Let's look at 6 crystals that contain indium. We use SIESTA with PBEsol to calculate their band gap, effective electron mass and effective hole mass, and the table sums them up.

| crystal | structure | band gap (eV) | electron mass (mₑ) | hole mass (mₑ) |
|---|---|---|---|---|
| InB2N3 | Cmc2_1 | 2.734 | 0.819 | 0.78 |
| Sc2GaInO6 | P-3m1 | 2.099 | 0.282 | 0.66 |
| InB3P4 | I-42m | 0.535 | 0.281 | 0.26 |
| LiInO2 | Cmmm | 1.322 | 0.268 | 0.97 |
| YGaIn2O6 | R3 | 2.118 | 0.249 | 1.86 |
| In5B3N8 | Cmm2 | 0.533 | 0.123 | 0.22 |

The band gap runs from 0.533 eV for In5B3N8 up to 2.734 eV for InB2N3. The table shows a clear tendency. Crystals whose effective hole mass is larger mostly have a band gap that is larger too. One exception shows up with LiInO2 and InB2N3: LiInO2 has the larger effective hole mass (0.97 mₑ against 0.78 mₑ), and still its band gap is smaller, 1.322 eV against 2.734 eV.